**Elastic constant C13 and maximum zone-centre phonon frequency without LO shift of crystals of three elements**

The table below gives the elastic constant C13 and maximum zone-centre phonon frequency without LO shift of 11 crystals of three elements, calculated with PET-OMat-S in UPET.

```
crystal   structure  C13 (GPa)  max. phonon at Γ, no LO shift (cm⁻¹)
GaCd6Bi        R-3m       27.2                                110.47
CoNi6Pd        R-3m      106.9                                253.05
CaHfPt10     P6/mmm      127.8                                256.55
TiV3W8        P-4m2      174.8                                303.89
Al5PtW2      P4/mmm       82.2                                347.03
Al6CuRh       P-6m2       55.3                                358.94
Sc2Al2Sn     P4/mbm       35.0                                372.62
Mg6TeS5        P3m1       36.9                                383.91
Ta2WN3          P-6      194.0                                661.82
Si6GeC7         R3m       50.1                                907.36
Li4InH4        I4/m       24.7                               1087.63
```

There is no evident trend linking the elastic constant C13 to the maximum zone-centre phonon frequency without LO shift across these entries.